### Calculated density and mean nearest-neighbour distance of crystals that contain molybdenum

For 8 crystals that contain molybdenum, I calculated the density and mean nearest-neighbour distance with EAM, using LAMMPS 22 Jul 2025. The values are collected below. Note that the mean atomic mass column comes from the chemical formula, not from the calculations.

| crystal | structure | mean atomic mass (u) | density (g/cm³) | mean nearest-neighbour distance (Å) |
|---|---|---|---|---|
| W4Mo | I4/m | 166.3 | 17.39 | 2.739 |
| WMo | P4/mmm | 139.9 | 14.71 | 2.736 |
| W3Mo4 | Fmmm | 133.6 | 14.09 | 2.732 |
| W2Mo3 | I4/mmm | 131.1 | 13.74 | 2.736 |
| TaMo3 | Cmmm | 117.2 | 12.08 | 2.734 |
| TaMo3 | Fm-3m | 117.2 | 12.09 | 2.755 |
| TiMo2 | P2_1/m | 79.9 | 8.16 | 2.697 |
| TiMo | Pmm2 | 71.9 | 7.23 | 2.749 |

Of the crystals listed, TaMo3 (Fm-3m) has the largest mean nearest-neighbour distance, at 2.755 Å, while TiMo2 has the smallest, at 2.697 Å. The mean nearest-neighbour distance does not follow the density in any recognisable pattern here.